### Maximum atomic spin moment and maximum gap near the Fermi level for a set of point defects in crystals that contain sulfur

Data: maximum atomic spin moment and maximum gap near the Fermi level of 16 point defects in crystals that contain sulfur, each value calculated in VASP with LAK. Before these calculations, the structures were relaxed with r2SCAN.

| crystal | crystal structure | defect | max. spin moment of an atom (μB) | max. gap near the Fermi level (eV) |
|---|---|---|---|---|
| GeS2 | I-42d | In-doped, cell of 48 atoms | 0.08 | 3.136 |
| SnS2 | I-42d | Bi-doped, cell of 30 atoms | 0.16 | 1.493 |
| BiSI | Pnma | Bi vacancy, cell of 23 atoms | 0.26 | 0.712 |
| BiSbS3 | – | Sn-doped, sheet, cell of 20 atoms | 0.27 | 0.412 |
| InBi2SbTe4S2 | – | Bi-on-Te antisite (site 4 of 4), sheet, cell of 20 atoms | 0.28 | 0.536 |
| InS | – | 25% P, sheet | 0.29 | 0.947 |
| PbSb2S3O3 | Cm | Sn-doped, cell of 27 atoms | 0.30 | 1.603 |
| MgS | wurtzite | Mg vacancy, cell of 35 atoms | 0.31 | 4.007 |
| MgAl2S4 | spinel | Mg vacancy, cell of 27 atoms | 0.31 | 2.333 |
| NaHS | P2_1/m | H interstitial, cell of 37 atoms | 0.31 | 2.293 |
| LiHS | Pmc2_1 | P-doped, cell of 24 atoms | 0.37 | 2.071 |
| Mg2SeS | R3m | Mg vacancy (next to 3 S and 1 Se), cell of 31 atoms | 0.39 | 3.079 |
| MgCdS2O8 | Amm2 | 12.5% N | 0.58 | 2.020 |
| HfTiS4 | Pc | Cl-doped, cell of 24 atoms | 0.80 | 0.588 |
| W2Mo2Se3S5 | – | 16.7% I, sheet | 0.80 | 0.746 |
| CrCuS2 | R3m | S-on-Cu antisite, cell of 28 atoms | 3.06 | 0.702 |

The maximum atomic spin moment ranges from 0.08 μB for In-doped GeS2 to 3.06 μB for the S-on-Cu antisite in CrCuS2. The maximum gap near the Fermi level does not follow the maximum atomic spin moment in any evident way in this table.